This table holds calculated surface energy, mean nearest-neighbour distance and maximum atomic spin moment for 8 films that contain chromium. The calculations were done in VASP 6.6.1 at the PBEsol level.

```
crystal,crystal structure,film,surface energy (J/m²),mean nearest-neighbour distance (Å),max. spin moment of an atom (μB)
CrB2(11-20),P6/mmm,7.4 Å,2.8,1.87,0.6
Nb2MnCrP2(100),Pmn2_1,3.5 Å,2.7,2.34,0.9
CrFe2(001),Fmmm,11.8 Å,2.9,2.39,2.0
CrSb(10-10),NiAs type,13.7 Å,1.2,2.68,3.0
CrSb2(010),Pnnm,16.9 Å,1.1,2.67,3.3
CrCdSe2(11-20),R3m,8.3 Å,0.3,2.49,3.6
MnCrTe2(11-20),P-3m1,8.2 Å,0.7,2.69,3.7
Cr3Te2Se(11-20),P-6m2,7.6 Å,0.5,2.64,3.7
```

As a rule, the maximum atomic spin moment is smaller where the surface energy is higher, though the rule is not strict. One exception is MnCrTe2(11-20). Its surface energy is higher than that of CrCdSe2(11-20) (0.7 J/m² against 0.3 J/m²), and still its maximum atomic spin moment, at 3.7 μB, is larger than that of CrCdSe2(11-20), at 3.6 μB.